# Crystals of space group R-3m that contain silicon and their calculated mean nearest-neighbour distances

The table below lists the mean nearest-neighbour distances of 18 crystals of space group R-3m that contain silicon, as calculated with r2SCAN in the unnamed plane-wave code. Unlike the other columns, the mean atomic mass comes from the formula of each crystal rather than from the calculations.

```
crystal     mean nearest-neighbour distance (Å)  mean atomic mass (u)
Hf4WSi5                                  2.6208                 103.8
LiCoIrSi                                 2.3645                  71.5
Zr4WSi5                                  2.6419                  68.9
LaSiO                                    2.4096                  61.0
NiIrSi4                                  2.3618                  60.5
TaSiC2                                   2.0964                  58.3
Co3Pt2Si10                               2.3130                  56.5
SiGe                                     2.3944                  50.4
CoPd2RuSi8                               2.3745                  49.8
CuPdSi4                                  2.4276                  47.1
Co3Pd2Si10                               2.3176                  44.7
Co3RuSi8                                 2.2907                  41.9
CoNi2RuSi8                               2.3209                  41.8
Co3Ni2Si10                               2.2786                  38.3
FeCoSi4                                  2.3072                  37.9
Ti2SiC                                   2.2634                  34.0
ScSiO                                    2.1895                  29.7
Si3C2                                    1.9519                  21.7
```

Across the table, crystals with a higher mean atomic mass mostly have a larger mean nearest-neighbour distance as well, although the link is not strict. Not every pair fits the tendency. The mean atomic mass of TaSiC2 (58.3 u) is higher than that of CoNi2RuSi8 (41.8 u), but the mean nearest-neighbour distance of TaSiC2, 2.0964 Å, is smaller than the 2.3209 Å found for CoNi2RuSi8. Of the crystals in the table, Zr4WSi5 has the largest mean nearest-neighbour distance, at 2.6419 Å, and Si3C2 the smallest mean nearest-neighbour distance, at 1.9519 Å.